## Calculated Fermi velocity and maximum atomic spin moment for crystals of the WC type

This table lists the Fermi velocity and maximum atomic spin moment of 7 crystals of the WC type. We calculate all values with PBE in Quantum ESPRESSO.

<table>
<tr><th>crystal</th><th>mean Fermi velocity (×10⁵ m/s)</th><th>max. spin moment of an atom (μB)</th></tr>
<tr><td>FePd</td><td>3.229</td><td>2.979</td></tr>
<tr><td>NiAg</td><td>2.853</td><td>0.409</td></tr>
<tr><td>CoCu</td><td>3.231</td><td>1.723</td></tr>
<tr><td>NiCu</td><td>3.310</td><td>0.224</td></tr>
<tr><td>NiAu</td><td>2.458</td><td>0.445</td></tr>
<tr><td>TiN</td><td>2.769</td><td>0.296</td></tr>
<tr><td>CoPd</td><td>3.266</td><td>2.047</td></tr>
</table>

Across these crystals, the Fermi velocity and the maximum atomic spin moment do not relate in any obvious pattern. The series NiCu 3.310 ×10⁵ m/s, NiAg 2.853 ×10⁵ m/s, NiAu 2.458 ×10⁵ m/s replaces one element by the next one down its group, and the Fermi velocity drops at every step. NiCu has the highest Fermi velocity in the table, at 3.310 ×10⁵ m/s, and NiAu has the lowest, at 2.458 ×10⁵ m/s. FePd and CoCu match closely in Fermi velocity (3.229 ×10⁵ m/s against 3.231 ×10⁵ m/s) and still differ clearly in maximum atomic spin moment (2.979 μB against 1.723 μB).